**Results for films that contain antimony: electron affinity, ionisation energy and minimum direct gap**

I computed the electron affinity, ionisation energy and minimum direct gap for 11 films that contain antimony with HSE06, using the unnamed code, and collect the results in the following table. The structures used here had already been relaxed with PBEsol.

| crystal | crystal structure | film | electron affinity (eV) | ionisation energy (eV) | minimum direct gap (eV) |
|---|---|---|---|---|---|
| AlIn2Sb2As(100) | Imm2 | 4.4 Å | 3.449 | 5.37 | 1.9 |
| AlInSbAs(11-20) | P3m1 | 8.6 Å | 3.605 | 5.43 | 1.8 |
| Al4SbAs3(10-10) | – | 14 Å, Sb at the surface | 3.611 | 4.81 | 1.4 |
| GaSb(11-20) | wurtzite | 10.8 Å | 3.672 | 5.03 | 1.7 |
| HfTiCo2Sb2(11-20) | R3m | 6.3 Å | 3.777 | 4.30 | 0.5 |
| Al2Ga3InSb6(10-10) | P31m | 13.1 Å | 3.817 | 5.09 | 1.5 |
| Ga3InSb2AsP(010) | Cm | 10.5 Å | 3.915 | 5.16 | 1.4 |
| Al2SbP(11-20) | R3m | 10.3 Å | 4.433 | 5.36 | 1.4 |
| Rh4SbAs3Te4(001) | – | 12 Å, Sb at the surface | 4.495 | 5.12 | 0.7 |
| AlGaInSb3(100) | Imm2 | 6.7 Å | 4.530 | 4.96 | 1.0 |
| Al2GaSb3(11-20) | P3m1 | 6.5 Å | 4.747 | 5.15 | 0.8 |

The electron affinity is largest for Al2GaSb3(11-20), with 4.747 eV, and smallest for AlIn2Sb2As(100), with 3.449 eV. Crystals with a larger minimum direct gap mostly have a smaller electron affinity. The tendency does not hold for Al2SbP(11-20) and HfTiCo2Sb2(11-20): although the minimum direct gap of Al2SbP(11-20) (1.4 eV) is larger than that of HfTiCo2Sb2(11-20) (0.5 eV), the electron affinity of Al2SbP(11-20) (4.433 eV) is larger than that of HfTiCo2Sb2(11-20) (3.777 eV).